### Densities of crystals of space group I4/mmm

Take 10 crystals of space group I4/mmm. Their densities, as listed below, were obtained from PBE calculations in the unnamed plane-wave code. The mean atomic mass is not a calculated result. It follows directly from the formula.

| crystal | density (g/cm³) | mean atomic mass (u) |
|---|---|---|
| SnSb3 | 7.1 | 121.00 |
| In4Ru | 7.1 | 112.07 |
| In3Sb2As | 5.8 | 110.48 |
| GeSb2 | 6.7 | 105.38 |
| ScRu3 | 9.5 | 87.04 |
| Cd3HgO4 | 9.0 | 75.23 |
| NaY3 | 3.7 | 72.43 |
| Ga3S2 | 4.4 | 54.66 |
| Ti4B | 3.9 | 40.46 |
| GeP5 | 3.4 | 37.92 |

Now compare the mean atomic mass with the density. Crystals whose mean atomic mass is higher mostly have a higher density too. This is a tendency, not a strict rule. In3Sb2As and Cd3HgO4 break the pattern. The mean atomic mass of In3Sb2As is higher: 110.48 u against 75.23 u. But its density is lower: 5.8 g/cm³ against 9.0 g/cm³. Here In3Sb2As loses to Cd3HgO4 in density. Its atoms are heavier, so that cannot be it. Its atoms take more room, at 31.52 Å³ each against 13.91 Å³. Since density is mean atomic mass over volume per atom, that settles it. ScRu3 has the highest density here, 9.5 g/cm³. GeP5 has the lowest, 3.4 g/cm³.